The table below lists the distance to the site's neighbours, substitution energy and change in volume per atom of 7 carbon-doped crystals, which I calculated with MACE-MPA-0 in MACE.

```
crystal    crystal structure                                                                defect  mean distance to neighbours (Å)  substitution energy (eV)  change in volume (%)
YScN2                 P4/mmm                                             C-doped, cell of 32 atoms                             2.40                      3.24                 0.758
ZrHfN2                  Pmma                                             C-doped, cell of 32 atoms                             2.29                      1.44                 0.393
In2PN                   P3m1                                             C-doped, cell of 36 atoms                             2.25                      1.54                 0.066
Mg2SiGeN4               P2_1                                             C-doped, cell of 32 atoms                             2.00                      3.02                 0.725
Hf3Ge3N8                  R3                                             C-doped, cell of 28 atoms                             1.96                      1.54                 0.405
AlN                 wurtzite  C-doped, +0.75% biaxial strain in the (0001) plane, cell of 36 atoms                             1.91                      3.54                 0.127
Si5GeN8                 R-3m                                             C-doped, cell of 28 atoms                             1.89                      2.68                 0.983
```

In terms of substitution energy, C-doped AlN was at the top with 3.54 eV and C-doped ZrHfN2 at the bottom with 1.44 eV. Plotting the substitution energy against the change in volume per atom for these crystals gave no clear pattern. Defect energies were computed for neutral defects, with atoms exchanged with the pure elements.